### Computed band gaps across crystals that contain sulfur

The following values of band gaps were calculated for 10 crystals that contain sulfur with LDA, using PySCF 2.15.1. Prior to these calculations, the structures were relaxed with r2SCAN. The mean atomic mass in the table is taken from the chemical formula, not from the calculations.

| crystal | structure | mean atomic mass (u) | band gap (eV) |
|---|---|---|---|
| K4HfCS6 | Imm2 | 45 | 1.9 |
| ZnS | P6_3mc | 49 | 1.9 |
| AlGaAg2S4 | I-4 | 55 | 1.3 |
| Ge2SeS | P4/mmm | 64 | 0.0 |
| SnS | Pnma | 75 | 0.9 |
| La2HfS2N2 | P-6m2 | 78 | 0.0 |
| Cd3SeS2 | Cmc2_1 | 80 | 0.7 |
| Cd2SeS | P4/nmm | 84 | 0.0 |
| In4CdSb4S | R3m | 109 | 0.0 |
| Pb3Se2S | Immm | 135 | 0.3 |

The mean band gap is 0.2 eV among the 4 crystals that contain selenium and 1.0 eV among the others. In most cases, a higher mean atomic mass goes with a smaller band gap. The tendency does not hold for Cd3SeS2 and Ge2SeS. The mean atomic mass of Cd3SeS2 is higher, 80 u against 64 u, but its band gap, 0.7 eV, is larger than that of Ge2SeS, 0.0 eV.